# Crystals of the Cu3Au type: calculated elastic constant C12, minimum optical phonon frequency, lattice parameter a and elastic constant C44

We calculated the elastic constant C12, minimum optical phonon frequency, lattice parameter a and elastic constant C44 of 18 crystals of the Cu3Au type at the EAM level with LAMMPS. The values are listed in the table below.

| crystal | C12 (GPa) | min. optical phonon at Γ (cm⁻¹) | a (Å) | C44 (GPa) |
|---|---|---|---|---|
| Cu3Pt | 146.4 | 143.01 | 3.61 | 83.80 |
| TaAg3 | 123.8 | 113.54 | 4.09 | 64.77 |
| Cu3Pd | 114.7 | 140.04 | 3.70 | 56.52 |
| Cu3Ag | 128.5 | 128.43 | 3.76 | 75.16 |
| FePt3 | 239.4 | 105.26 | 3.82 | 101.33 |
| MgAg3 | 78.3 | 103.11 | 4.17 | 36.44 |
| CoAu3 | 163.5 | 84.75 | 3.96 | 61.41 |
| TiPt3 | 199.1 | 92.20 | 3.96 | 63.32 |
| Ag3Pt | 124.5 | 103.02 | 3.99 | 64.35 |
| Ag3Au | 100.7 | 98.64 | 4.07 | 52.23 |
| CoAg3 | 108.3 | 120.00 | 3.97 | 67.58 |
| Co3Pt | 175.5 | 150.43 | 3.62 | 87.63 |
| AlPt3 | 215.6 | 93.15 | 3.92 | 75.14 |
| CuAg3 | 104.6 | 112.71 | 4.00 | 56.81 |
| TiAg3 | 99.4 | 114.84 | 4.11 | 50.14 |
| Au3Pb | 102.4 | 29.00 | 4.31 | 28.40 |
| Pd3Pt | 215.3 | 121.28 | 3.88 | 83.38 |
| Al3Ag | 82.3 | 133.45 | 4.06 | 33.16 |

The lattice parameter a ranges from 3.61 Å for Cu3Pt to 4.31 Å for Au3Pb. As a rule, though not in every case, the lattice parameter a is smaller for crystals whose elastic constant C44 is higher. CoAg3 and Cu3Pd depart from this trend: CoAg3 has the higher elastic constant C44 (67.58 GPa against 56.52 GPa), yet its lattice parameter a is larger (3.97 Å against 3.70 Å). The 4 crystals that contain copper have a mean lattice parameter a of 3.77 Å, compared with 4.00 Å for the remainder.